# Minimum direct gaps in a set of crystals that contain hafnium

For 18 crystals that contain hafnium the calculated minimum direct gaps are given below. The calculations used PBEsol and were run in SIESTA. The crystal structures had been relaxed with PBE before these calculations. Unlike the other columns, the mean atomic mass is taken from the formula rather than calculated.

| crystal | structure | minimum direct gap (eV) | mean atomic mass (u) |
|---|---|---|---|
| HfSnTe4 | I-4 | 0.5 | 134.6 |
| HfPb4O6 | R-3c | 1.7 | 100.3 |
| Ba2Hf2SO5 | Pmmm | 2.3 | 74.4 |
| HfO2 | P2_1/c | 3.9 | 70.2 |
| ZrHf3O8 | I-42m | 4.4 | 62.9 |
| SrHfO3 | Cmcm | 3.8 | 62.8 |
| CaZrHfPbO6 | F-43m | 3.0 | 61.3 |
| HfSnO4 | Cmmm | 1.8 | 60.2 |
| HfSn3O8 | Immm | 1.2 | 55.2 |
| ZrHfSnO6 | P3m1 | 2.9 | 53.8 |
| HfGeO4 | I4_1/a | 4.0 | 52.5 |
| ZrHfGeO6 | P3m1 | 2.1 | 48.7 |
| Zr3HfO8 | Pmmm | 3.2 | 48.3 |
| ZrHfTiO6 | P3m1 | 2.0 | 46.0 |
| HfSiO4 | R-3m | 5.3 | 45.1 |
| ZrHfSiO6 | P3m1 | 2.4 | 43.8 |
| ZrHf2Si4SnO16 | Immm | 1.9 | 39.0 |
| HfSi5N8 | I-4 | 3.3 | 30.8 |

Across these crystals, the mean atomic mass does not follow the minimum direct gap in any obvious way. For ZrHfSiO6 2.4 eV, ZrHfGeO6 2.1 eV, ZrHfSnO6 2.9 eV, only one element changes, moving down a group, but the minimum direct gap does not follow a single direction. The 5 crystals that contain tin have a mean minimum direct gap of 1.7 eV, the others one of 3.2 eV. The minimum direct gap is largest for HfSiO4, with 5.3 eV, and smallest for HfSnTe4, with 0.5 eV.